**Table of volume per atom and density of states near the Fermi level for crystals that contain silicon**

For 15 crystals that contain silicon I computed volume per atom and density of states near the Fermi level at the PBEsol level in VASP. The table gives the values.

| crystal | volume per atom (Å³) | DOS within 0.2 eV of the Fermi level (states/eV per atom) |
|---|---|---|
| ZrCoNi2Si4 (Pm) | 13.0 | 0.45 |
| NiPtSiGe (Pmm2) | 13.7 | 0.23 |
| Ti2PdWSi4 (Pm) | 14.4 | 0.65 |
| TaW2Si3Ge3 (I4mm) | 14.5 | 0.24 |
| Ti2Si (P-62m) | 15.3 | 0.57 |
| Ta3NbSi4 (Pmmm) | 15.5 | 0.41 |
| TiTa3Si2 (Fmm2) | 15.6 | 0.61 |
| TaNbSi (Fmmm) | 15.9 | 0.62 |
| ZrTa2MoSi2 (Fmm2) | 16.1 | 0.63 |
| Zr2HfPdSi4 (Pm) | 16.6 | 0.51 |
| HgPtSi (half-Heusler) | 19.2 | 0.48 |
| Lu2Al2SiGe (Imm2) | 19.2 | 0.18 |
| EuAl2Si2 (P-3m1) | 20.6 | 1.15 |
| In4SiPb (R3m) | 26.6 | 0.42 |
| Na2Mg2SiSe (Pmm2) | 26.7 | 0.23 |

The largest value of volume per atom in this set, 26.7 Å³, is that of Na2Mg2SiSe. The smallest, 13.0 Å³, is that of ZrCoNi2Si4. No clear connection between the density of states near the Fermi level and the volume per atom shows up in these results.